Calculated mean nearest-neighbour distance and electron mean free path at 300 K for crystals that contain titanium

What follows is a table of mean nearest-neighbour distance and electron mean free path at 300 K for 19 crystals that contain titanium, computed with r2SCAN in the unnamed plane-wave code.

| crystal | structure | mean nearest-neighbour distance (Å) | electron mean free path at 300 K (nm) |
|---|---|---|---|
| TiTaAlW | P4mm | 2.76 | 4.6 |
| TiIr3 | Cu3Au type | 2.72 | 7.5 |
| TiTaCu | P4/nmm | 2.69 | 3.2 |
| TiGe2 | P6_222 | 2.67 | 7.1 |
| Ti3Rh2Mo | P4/mmm | 2.66 | 5.9 |
| TiAlCuAg | P4mm | 2.64 | 7.1 |
| Ti3Ru | Cmcm | 2.64 | 3.7 |
| TiAlNiCu | F-43m | 2.56 | 5.3 |
| TiS | NiAs type | 2.48 | 3.4 |
| Ti2GaC | P6_3/mmc | 2.29 | 12.1 |
| TiAlMo2C2 | P6_3/mmc | 2.23 | 3.2 |
| TiNbC2 | R-3m | 2.20 | 5.4 |
| TiVB2 | P4/mmm | 2.19 | 12.4 |
| ZrTiC | R3m | 2.18 | 5.3 |
| ZrTi3N4 | Pm-3m | 2.17 | 2.9 |
| BaSrTiNbO6 | F-43m | 2.17 | 13.0 |
| TiTa3N2 | P3m1 | 2.15 | 5.6 |
| TiNbCN | I4_1md | 2.13 | 3.8 |
| Ti6O | P-31m | 2.09 | 3.0 |

For these crystals, knowing the mean nearest-neighbour distance tells you little about the electron mean free path at 300 K. BaSrTiNbO6 and TiTa3N2 have nearly the same mean nearest-neighbour distance (2.17 Å and 2.15 Å), yet their electron mean free path at 300 K differs clearly, 13.0 nm against 5.6 nm.